**Electron affinity and band gap across a set of films with (100) faces that contain tin**

These 11 films with (100) faces that contain tin are listed with their electron affinity and band gap, which we calculated with r2SCAN in GPAW 26.7.0.

\begin{tabular}{lrrrr}
\hline
crystal & crystal structure & film & electron affinity (eV) & band gap (eV) \\
\hline
Ge2Sn(100) & C2/m & 18.9 Å, H-capped & 4.1 & 0.2 \\
Sn3TeSe2(100) & Immm & 8.7 Å & 3.9 & 0.6 \\
SnPbTeS(100) & Pmmn & 8.7 Å & 3.6 & 0.7 \\
ZnSn2O3(100) & C2/m & 4.4 Å & 3.8 & 1.0 \\
SnPb2Se3(100) & I4/mmm & 8.6 Å & 3.7 & 1.1 \\
SnPbTeSe(100) & P4/nmm & 4.4 Å & 3.5 & 1.3 \\
Si3Sn(100) & C2/m & 6.6 Å, H-capped & 3.5 & 1.4 \\
HfSnO4(100) & Cmmm & 13.5 Å & 5.7 & 2.0 \\
SnO2(100) & rutile & 4.8 Å & 6.0 & 2.4 \\
SnSiO4(100) & P-42\_1m & 6.8 Å & 5.2 & 2.8 \\
Sr2HfSnO6(100) & I4/m & 11.4 Å & 3.1 & 3.3 \\
\hline
\end{tabular}

Knowing the electron affinity here tells you little about the band gap.